### Calculated band gaps of crystals of space group C2/m that contain bromine

For 9 crystals of space group C2/m that contain bromine, the band gaps were determined by calculation. The method was PBE+D3(BJ) and the code was Quantum ESPRESSO. The mean atomic mass listed in the table is obtained from the composition alone and not from the calculations.

| crystal | mean atomic mass (u) | band gap (eV) |
|---|---|---|
| Mg2BrCl3 | 39.14 | 5.172 |
| CdHgBr4 | 105.44 | 1.752 |
| AlBr3 | 66.67 | 3.547 |
| MgZnBr4 | 68.22 | 3.340 |
| GaCuBr4 | 75.48 | 0.360 |
| SbBr3 | 90.37 | 2.186 |
| BiBr3 | 112.17 | 2.687 |
| ZnCdBr4 | 82.90 | 2.836 |
| GaCuI2Br2 | 91.15 | 0.000 |

The largest band gap in the table belongs to Mg2BrCl3 (5.172 eV), and the smallest to GaCuI2Br2 (0.000 eV). On the whole, the data show an inverse tendency, with a lower mean atomic mass mostly found alongside a larger band gap. BiBr3 and GaCuBr4 run counter to this tendency. The band gap of BiBr3 (2.687 eV) exceeds that of GaCuBr4 (0.360 eV), whereas the mean atomic mass of BiBr3 (112.17 u) is higher than that of GaCuBr4 (75.48 u).